Density of states near the Fermi level and substitution energy for arsenic-doped crystals: calculated values

Here we have 10 arsenic-doped crystals. Their density of states near the Fermi level and substitution energy were computed with r2SCAN, using VASP 6.6.1.

```
crystal	crystal structure	defect	DOS within 0.4 eV of the Fermi level (states/eV per atom)	substitution energy (eV)
TaWMoP3	P3m1	As-doped, cell of 24 atoms	0.40	0.951
TiSiGe	F222	As-doped, cell of 36 atoms	0.33	-0.176
ScInTe2	R3m	As-doped, cell of 28 atoms	0.13	0.782
Co	hcp	As-doped, cell of 36 atoms	0.84	0.048
Si7C	R3	As-doped, cell of 32 atoms	0.17	-0.834
Ge7Pb	Pmm2	As-doped, cell of 32 atoms	0.13	0.194
WP2	C2/m	As-doped, cell of 36 atoms	0.30	0.541
NbN	WC type	As-doped, cell of 36 atoms	0.12	5.386
Ni2Ge	P6_3/mmc	As-doped, cell of 36 atoms	0.56	0.317
Re3SnTe4S4	R3m	As-doped, cell of 48 atoms	0.40	0.905
```

Looking at the density of states near the Fermi level, As-doped Co sits at the top with 0.84 states/eV per atom, while As-doped NbN is at the bottom with 0.12 states/eV per atom. Knowing the density of states near the Fermi level of a crystal here tells you little about its substitution energy.

The defect energies assume atoms are exchanged with the pure elements, and the defects carry no charge.